# Formation energy and density of states near the Fermi level of crystals of space group C2/m

The following table collects formation energy and density of states near the Fermi level for 7 crystals of space group C2/m. These are calculated values, obtained with optB88-vdW using SIESTA. The column with the mean atomic mass is not calculated. Its values follow from the formula of each crystal.

```
crystal	formation energy (eV/atom)	DOS within 0.2 eV of the Fermi level (states/eV per atom)	mean atomic mass (u)
TaNb4P5	-0.6177	0.68	70.74
TaNb4As5	-0.2520	0.64	92.72
In3Ag2Sn	0.0829	0.45	113.15
TaNb4N5	-1.3723	0.40	62.26
TaNb4C5	-0.6902	0.36	61.26
Cd3Ag2Sn	0.0194	0.33	111.95
IrTe2	-0.0909	0.24	149.14
```

Crystals with a higher mean atomic mass tend to have a higher formation energy as well. The tendency is not without exceptions. Compare TaNb4N5 with TaNb4C5: the mean atomic mass of TaNb4N5, 62.26 u, is higher than the 61.26 u of TaNb4C5, and yet the formation energy of TaNb4N5, −1.3723 eV/atom, is lower than that of TaNb4C5, −0.6902 eV/atom.

A similar mean atomic mass does not mean a similar formation energy. TaNb4N5 (62.26 u) and TaNb4C5 (61.26 u) show this, with formation energies of −1.3723 eV/atom and −0.6902 eV/atom. A clear trend appears in TaNb4N5 −1.3723 eV/atom, TaNb4P5 −0.6177 eV/atom, TaNb4As5 −0.2520 eV/atom, where only one element changes down a group: the formation energy increases from each crystal to the next. If we take the 4 crystals that contain niobium, their mean formation energy is −0.7330 eV/atom. For the remaining crystals it is 0.0038 eV/atom.